Films with (10-11) faces that contain gold: surface energy, mean nearest-neighbour distance and work function

For 7 films with (10-11) faces that contain gold, surface energy, mean nearest-neighbour distance and work function were calculated with PBEsol using the unnamed code. The results are given below.

```
crystal          crystal structure   film  surface energy (J/m²)  mean nearest-neighbour distance (Å)  work function (eV)
Ag3Au2(10-11)                 R-3m  9.9 Å                   1.18                                2.806                4.70
In3Au2Sn(10-11)               R-3m  8.0 Å                   0.71                                2.780                4.16
AgAu4(10-11)                  R-3m  5.0 Å                   1.13                                2.752                5.15
Ag6Au7(10-11)                 R-3m  9.3 Å                   0.91                                2.746                4.70
InAuSn(10-11)                 R-3m  8.0 Å                   0.67                                2.739                4.20
AlAu4(10-11)                  R-3m  5.1 Å                   1.00                                2.606                4.86
Ni3Au2(10-11)                 R-3m  9.4 Å                   1.51                                2.468                5.13
```

Of all entries, Ni3Au2(10-11) has the highest surface energy, 1.51 J/m², and InAuSn(10-11) the lowest, 0.67 J/m². Crystals with a higher surface energy mostly have a larger work function as well. Compare Ag3Au2(10-11) (surface energy 1.18 J/m², work function 4.70 eV) with AlAu4(10-11) (surface energy 1.00 J/m², work function 4.86 eV). Here the crystal with the higher surface energy has the smaller work function.